This page collects the calculated density and Poisson's ratio of 17 crystals of space group Cm, obtained with PET-OMAD-S in UPET 0.3.1.

| crystal | density (g/cm³) | Poisson's ratio |
|---|---|---|
| Ge2Pb2C | 8.223 | 0.353 |
| Sc4AlInSb6 | 4.325 | 0.436 |
| Sc3AlGaN5 | 4.868 | 0.235 |
| Cd2SeS | 5.282 | 0.372 |
| MgAl4GeN6 | 3.665 | 0.258 |
| Al2GaInSb2P2 | 4.433 | 0.289 |
| TiWN | 11.468 | 0.295 |
| YScIn4N6 | 5.994 | 0.357 |
| YAl2InN4 | 4.837 | 0.373 |
| Al2In3SbAs4 | 5.005 | 0.287 |
| AlGa2InSb4 | 5.294 | 0.278 |
| Mg3ZnO4 | 3.533 | 0.349 |
| Y3Al3In2N8 | 6.120 | 0.262 |
| Ga2CdSnSb4 | 5.689 | 0.289 |
| Ti5SeS3 | 4.686 | 0.255 |
| GeSn3Pb3 | 7.011 | 0.331 |
| AlGaIn2As4 | 5.096 | 0.288 |

Of all entries, TiWN has the highest density (11.468 g/cm³) and Mg3ZnO4 the lowest density (3.533 g/cm³). The Poisson's ratio says little about the density in this set of crystals.